The table lists 7 point defects in crystals that contain molybdenum with their gap between filled and empty levels and maximum atomic spin moment, calculated with HSE06@PBE in GPAW 26.7.0. Geometries: relaxed earlier with r2SCAN.

```
crystal,crystal structure,defect,gap between filled and empty levels (eV),max. spin moment of an atom (μB)
MoSeS,–,"8.33% Bi, sheet",0.64,0.3
Rb2MoO4,C2/m,"N-doped, cell of 28 atoms",2.09,0.3
Ba3SrMo4O16,P1,"Mo vacancy (site 3 of 4), cell of 23 atoms",2.74,0.5
Na2MoO4,spinel,"F-doped, cell of 28 atoms",2.20,0.7
CaMo2PbO8,I-4,12.5% Cl,1.80,0.7
MoPO5,P4/n,"Mo vacancy, cell of 27 atoms",3.00,1.1
MoS2,–,"Mo-on-S antisite, sheet, cell of 36 atoms",1.46,1.7
```

Of all entries, the gap between filled and empty levels is largest for the Mo vacancy in MoPO5, at 3.00 eV, and smallest for MoSeS with 8.33% Bi, at 0.64 eV. The gap between filled and empty levels does not follow the maximum atomic spin moment in any clear way here.